Crystals of four elements: formation energy, volume per atom and minimum direct gap

For 20 crystals of four elements, the formation energy, volume per atom and minimum direct gap given here were calculated with PBEsol, using the unnamed code. The mean atomic mass follows from the formula, so it is not a calculated result.

| crystal | formation energy (eV/atom) | volume per atom (Å³) | mean atomic mass (u) | minimum direct gap (eV) |
|---|---|---|---|---|
| SrCaZr2O6 (Fm-3m) | -3.254 | 13.93 | 41 | 3.296 |
| SrHf2PbO6 (P4mm) | -2.966 | 14.01 | 75 | 3.353 |
| Ge2PbTe2Se (P1) | -0.206 | 27.55 | 114 | 0.578 |
| ZrHfSi2S8 (I-4m2) | -1.071 | 20.62 | 49 | 1.745 |
| ScAl2InO6 (Cm) | -2.746 | 10.62 | 31 | 3.244 |
| LaLuAl2O6 (I-42m) | -3.336 | 10.33 | 46 | 3.797 |
| Cd2Ge2AsP3 (C2) | -0.086 | 22.78 | 67 | 0.521 |
| Mg2TiGeO6 (C2/m) | -2.515 | 9.42 | 27 | 2.463 |
| KScTi2O6 (P4/mmm) | -2.885 | 11.15 | 28 | 1.831 |
| SrPtTeO6 (P312) | -1.498 | 14.14 | 56 | 2.402 |
| NaLiCu2Se2 (Immm) | -0.469 | 24.97 | 52 | 0.793 |
| Sc2AlBN4 (Cm) | -1.238 | 11.01 | 23 | 2.410 |
| Hf3SnPb2O9 (P-3m1) | -2.499 | 13.98 | 81 | 2.111 |
| PtSn3SeS7 (R3m) | -0.442 | 23.01 | 71 | 0.708 |
| Ge3TeSeS (P3m1) | -0.192 | 22.38 | 76 | 0.374 |
| BaCe2SnO6 (R3) | -2.801 | 16.77 | 63 | 1.474 |
| ScTaPb2O6 (P2_1/c) | -2.429 | 13.18 | 74 | 2.564 |
| CsLiMoO4 (F-43m) | -2.192 | 21.21 | 43 | 4.646 |
| CaTi2PbO6 (Pmm2) | -2.797 | 12.67 | 44 | 2.711 |
| LaLuY2O6 (I-42m) | -3.231 | 14.42 | 59 | 2.865 |

Crystals with a higher formation energy mostly also have a larger volume per atom. Sc2AlBN4 goes against this trend. Its formation energy is higher than that of BaCe2SnO6, -1.238 eV/atom against -2.801 eV/atom. Yet its volume per atom is smaller, 11.01 Å³ against 16.77 Å³. For the 4 crystals in the table that contain selenium, the mean volume per atom comes to 24.48 Å³. The remaining crystals have a mean of 14.39 Å³.